**Computed net spin moment per atom and work function for a set of films that contain selenium**

For 16 films that contain selenium, the table reports net spin moment per atom and work function as obtained from calculations with PBE. These calculations were carried out in Quantum ESPRESSO 7.5.

```
crystal,crystal structure,film,net moment per atom (μB),work function (eV)
KFeSe2(001),C2/c,10.4 Å,0.687,4.443
Cu3SeO2(101),–,"8 Å, Se at the surface",0.046,4.935
CrAgSe2(11-20),R3m,3.8 Å,0.750,4.835
Ti3Se2O4(001),–,"9 Å, Se at the surface",0.089,5.417
Co3Se4(001),C2/m,5.4 Å,0.195,5.020
Mn3Zn3Te4Se2(10-10),–,"11 Å, Se at the surface",1.227,4.954
FeCo2Se4(001),C2/m,16.1 Å,0.226,4.905
V3Mn3Se2O10(100),–,"10 Å, Se at the surface",0.677,5.409
Cr3Se4(001),C2/m,17.2 Å,1.427,4.860
LiCrSeS(11-20),R3m,3.6 Å,0.750,4.779
MnCrSe2(10-10),P-3m1,9.9 Å,1.965,4.644
CdNiSe2(11-20),R3m,4.1 Å,0.178,5.128
MnCuSe2(11-20),R-3m,7.4 Å,1.000,4.798
TiCrSe2(10-10),P-3m1,12.7 Å,0.990,4.447
Ti3SeO5(110),–,"10 Å, Se at the surface",0.028,5.487
Fe3Se4(010),C2/m,6.8 Å,0.685,4.939
```

At 5.487 eV, the work function of Ti3SeO5(110) is the largest in the set. At 4.443 eV, that of KFeSe2(001) is the smallest. In most cases, a larger net spin moment per atom goes with a smaller work function. A counterexample is found in Cr3Se4(001) and KFeSe2(001). With 1.427 μB against 0.687 μB, Cr3Se4(001) has the larger net spin moment per atom. With 4.860 eV against 4.443 eV, its work function is still larger than that of KFeSe2(001).